Minimum direct gaps for crystals that contain germanium

The minimum direct gaps of 8 crystals that contain germanium were calculated with HSE06 in VASP and are listed below. Structural relaxation was done separately, with PBE. The mean atomic mass is not a calculated result. It follows from the formula.

<table>
<tr><th>crystal</th><th>mean atomic mass (u)</th><th>minimum direct gap (eV)</th></tr>
<tr><td>GeSiC2 (P-4m2)</td><td>31.2</td><td>2.65</td></tr>
<tr><td>Li2GeTeO6 (R3)</td><td>31.0</td><td>3.23</td></tr>
<tr><td>SiGe3O8 (C2/m)</td><td>31.2</td><td>3.80</td></tr>
<tr><td>Si7Ge (Pm)</td><td>33.7</td><td>1.00</td></tr>
<tr><td>Ge5Te3SeS (Cm)</td><td>85.7</td><td>0.97</td></tr>
<tr><td>Si4GeC5 (I-4m2)</td><td>24.5</td><td>2.49</td></tr>
<tr><td>GeC2O6 (C222)</td><td>21.4</td><td>6.08</td></tr>
<tr><td>SiGe2 (Pmn2_1)</td><td>57.8</td><td>1.22</td></tr>
</table>

Minimum direct gap and mean atomic mass mostly run opposite: a larger minimum direct gap usually means a lower mean atomic mass. An exception: the minimum direct gap of SiGe3O8 is larger than that of Si4GeC5 (3.80 eV against 2.49 eV), but its mean atomic mass is higher (31.2 u against 24.5 u). For the 3 crystals that contain oxygen, the minimum direct gap averages 4.37 eV. For the remaining crystals it averages 1.67 eV.